# Debye temperature and Poisson's ratio of crystals that contain nickel

For 16 crystals that contain nickel I computed the Debye temperature and Poisson's ratio with SevenNet-0. The calculations were carried out in SevenNet, and the table summarizes the results. I obtained the mean atomic mass from the chemical formula alone, not from the calculations.

| crystal | structure | elastic Debye temperature (K) | Poisson's ratio | mean atomic mass (u) |
|---|---|---|---|---|
| Ni2PdPt | Pmm2 | 271.1 | 0.40 | 104.7 |
| CoNi2Pt | Pmm2 | 342.6 | 0.36 | 92.8 |
| AlNi12Si2Ge | I4/mmm | 383.8 | 0.37 | 53.8 |
| Ni3Cu | Cu3Au type | 396.9 | 0.35 | 59.9 |
| Al6CoNiRu4 | Cmmm | 388.1 | 0.36 | 57.0 |
| CoNi3Pt8 | Pm-3m | 158.4 | 0.45 | 149.6 |
| NiRuGe2 | P2_1 | 174.3 | 0.45 | 76.3 |
| MnFeCo4Ni2 | P3m1 | 431.5 | 0.34 | 58.0 |
| CoNiCuRu | I-4m2 | 299.8 | 0.41 | 70.6 |
| ZnNiAg | P-62m | 196.3 | 0.43 | 77.3 |
| Ni4N | R-3m | 401.1 | 0.41 | 49.8 |
| NaNiF3 | cubic perovskite | 420.9 | 0.32 | 27.7 |
| NiRuSi2 | Pmn2_1 | 396.2 | 0.35 | 54.0 |
| Al5Ni3CuIr | P4mm | 280.1 | 0.42 | 56.7 |
| Zn2Co3Ni3C2 | R-3m | 412.4 | 0.37 | 50.8 |
| FeNi2 | I4/mmm | 338.4 | 0.34 | 57.7 |

Crystals with a higher Poisson's ratio tend to have a lower Debye temperature, although the trend is not strict. This does not hold for Ni4N and FeNi2. Although Ni4N has the higher Poisson's ratio (0.41 against 0.34), its Debye temperature (401.1 K) is higher than that of FeNi2 (338.4 K). I also find the opposite behaviour for Zn2Co3Ni3C2 and NiRuSi2, where the higher Poisson's ratio belongs to Zn2Co3Ni3C2 (0.37, compared with 0.35 for NiRuSi2) but the Debye temperature of Zn2Co3Ni3C2, 412.4 K, is higher than the 396.2 K obtained for NiRuSi2.